**Crystals of space group R-3m, calculated volume per atom and density**

The following values of volume per atom and density were calculated for 9 crystals of space group R-3m with CHGNet 0.3.0, using the chgnet package. The mean atomic mass is not a calculated result but follows from the formula.

```
crystal     mean atomic mass (u)  volume per atom (Å³)  density (g/cm³)
Ta4CN3                      97.2                 11.00             14.7
CuAg7O4                     73.6                 17.94              6.8
InAgO2                      63.7                 15.49              6.8
GaAgO2                      52.4                 12.56              6.9
Al4CoNi3                    42.9                 11.91              6.0
Ti3NiCu2S8                  41.8                 17.46              4.0
AlAgO2                      41.7                 10.90              6.4
Ti2CN                       30.4                  9.89              5.1
Li4FeCo3O8                  24.3                  8.47              4.8
```

The volume per atom ranges from 8.47 Å³ for Li4FeCo3O8 to 17.94 Å³ for CuAg7O4. The volume per atom is mostly larger where the mean atomic mass is higher, though not in every case. The tendency does not hold for Ta4CN3 and Ti3NiCu2S8. Although Ta4CN3 has the higher mean atomic mass, 97.2 u compared with 41.8 u, its volume per atom of 11.00 Å³ is smaller than the 17.46 Å³ of Ti3NiCu2S8.